Table entries give the shear modulus, Poisson's ratio and lattice parameter a for 8 crystals of space group P-4m2. These values come from CHGNet 0.3.0 calculations carried out in the chgnet package.

```
crystal	shear modulus (GPa)	Poisson's ratio	a (Å)
Mg2SeS	6.53	0.439	4.1518
GaAlSb2	5.64	0.436	4.3896
TaNbV2O8	18.67	0.433	3.9259
MgHgSe2	5.90	0.432	4.3043
Cd2SeS	7.72	0.424	4.3066
GaAlAs2	10.37	0.406	4.0699
GaAlP2	17.73	0.389	3.8972
Zn2SeS	19.59	0.282	3.9544
```

The shear modulus ranges from 5.64 GPa for GaAlSb2 to 19.59 GPa for Zn2SeS. The table shows a tendency for the lattice parameter a to decrease as the shear modulus increases. The tendency does not hold for Zn2SeS and GaAlP2. Of the two, Zn2SeS has the higher shear modulus, at 19.59 GPa compared with 17.73 GPa. Its lattice parameter a, however, is larger: 3.9544 Å compared with 3.8972 Å. The shear modulus decreases at every step of the series GaAlP2 17.73 GPa, GaAlAs2 10.37 GPa, GaAlSb2 5.64 GPa.